# The ionisation energy, band gap and electron affinity of films with (10-10) faces

The table below lists the ionisation energy, band gap and electron affinity of 17 films with (10-10) faces, all of which I calculated with HSE06@PBE in GPAW 26.7.0. Before these calculations, I had relaxed the crystal structures with LDA.

```
crystal,crystal structure,film,ionisation energy (eV),band gap (eV),electron affinity (eV)
GaInO3(10-10),P6_3/mmc,8.6 Å,7.3,2.86,4.463
Al2GaInO6(10-10),P-3m1,5.4 Å,7.5,3.44,4.042
InP(10-10),wurtzite,14.2 Å,5.5,1.73,3.757
ZnS(10-10),P6_3mc,4.3 Å,5.6,1.87,3.733
AlP(10-10),wurtzite,6.6 Å,6.2,2.59,3.634
B6AsP2N3(10-10),P31m,13.0 Å,4.3,0.68,3.624
AlAs(10-10),–,"14 Å, As at the surface",5.7,2.14,3.579
CdTe(10-10),wurtzite,11.8 Å,5.6,2.02,3.576
MgSn2Br6(10-10),P-31m,18.2 Å,6.2,2.64,3.553
GaAs(10-10),–,"10 Å, As at the surface",5.2,1.69,3.551
GaP(10-10),wurtzite,9.9 Å,5.6,2.09,3.527
Al4SbAs3(10-10),–,"14 Å, Sb at the surface",4.7,1.26,3.487
Al4As3N(10-10),–,"14 Å, N at the surface",5.1,1.71,3.438
SiGe3(10-10),P6_3mc,"13.6 Å, H-capped",4.7,1.32,3.356
AlN(10-10),wurtzite,21.4 Å,6.5,4.08,2.448
K2BrCl(10-10),R-3m,5.1 Å,6.3,4.98,1.322
SiC(10-10),wurtzite,"5.3 Å, H-capped",5.7,4.44,1.267
```

I found the largest electron affinity for GaInO3(10-10), at 4.463 eV, while the smallest belongs to SiC(10-10), at 1.267 eV. As far as this table shows, the ionisation energy does not follow the electron affinity in any obvious way. B6AsP2N3(10-10) and CdTe(10-10) have nearly the same electron affinity (3.624 eV and 3.576 eV), but their ionisation energies are clearly different, at 4.3 eV and 5.6 eV.